The table lists maximum zone-centre phonon frequency without LO shift, mean nearest-neighbour distance and minimum optical phonon frequency for 9 crystals that contain hafnium, calculated with PBE in VASP.

```
crystal,structure,"max. phonon at Γ, no LO shift (cm⁻¹)",mean nearest-neighbour distance (Å),min. optical phonon at Γ (cm⁻¹)
HfPd2,I4/mmm,184,2.8034,128.3
HfZn2,cubic Laves,276,2.7470,88.4
HfCo3P2,P6/mmm,437,2.3484,67.8
Hf2SnC,P6_3/mmc,579,2.4827,50.8
Hf2SN2,P6_3/mmc,620,2.2562,49.2
MgHfO3,R-3,653,2.0439,124.4
Hf3N4,Fd-3m,797,2.1170,63.2
HfTiSi2C4,P3m1,801,1.9588,40.4
Li2HfMoO6,R3,846,1.9514,142.2
```

In most pairs of crystals, the one with the larger mean nearest-neighbour distance has the lower maximum zone-centre phonon frequency without LO shift. The comparison of Hf2SnC with HfCo3P2 runs against the tendency: the mean nearest-neighbour distance of Hf2SnC is larger (2.4827 Å against 2.3484 Å), whereas its maximum zone-centre phonon frequency without LO shift is higher (579 cm⁻¹ against 437 cm⁻¹). Of all the entries, HfPd2 reaches the largest mean nearest-neighbour distance and Li2HfMoO6 the smallest, with 2.8034 Å and 1.9514 Å respectively.